Calculated ionisation energy and minimum direct gap of films that contain phosphorus

The table below gives the ionisation energy and minimum direct gap of 10 films that contain phosphorus. All values come from HSE06 calculations carried out in VASP 6.6.1. We take the crystal structures from relaxations carried out beforehand with PBEsol.

```
crystal,crystal structure,film,ionisation energy (eV),minimum direct gap (eV)
Li3P(10-10),P6_3/mmc,7.3 Å,4.04,0.991
GaInAsP(11-20),R3m,6.1 Å,5.47,1.172
Ca4P2O(100),I4/mmm,8.9 Å,3.24,1.326
AlBP2(11-20),R3m,5.3 Å,4.81,1.427
In3As2P(11-20),P3m1,8.5 Å,5.42,1.682
Al4AsP3(010),Cm,9.8 Å,6.09,1.863
GaTlAsP(11-20),R3m,4.1 Å,5.55,2.117
AlInP2(11-20),P3m1,4.0 Å,6.25,2.953
Ga2PN(100),Pmn2_1,7.0 Å,6.16,2.963
GaPO4(100),I-4,7.4 Å,9.82,5.035
```

For the minimum direct gap, GaPO4(100) marks the upper end of the table at 5.035 eV, and Li3P(10-10) marks the lower end at 0.991 eV. On the whole, the ionisation energy grows with the minimum direct gap, although the trend admits exceptions. AlBP2(11-20) and GaInAsP(11-20) depart from the trend. With a minimum direct gap of 1.427 eV, AlBP2(11-20) exceeds GaInAsP(11-20) (1.172 eV), yet the ionisation energy of AlBP2(11-20), 4.81 eV, is lower than that of GaInAsP(11-20), 5.47 eV. A mean minimum direct gap of 2.822 eV characterizes the 4 crystals that contain gallium, compared with 1.707 eV for the others.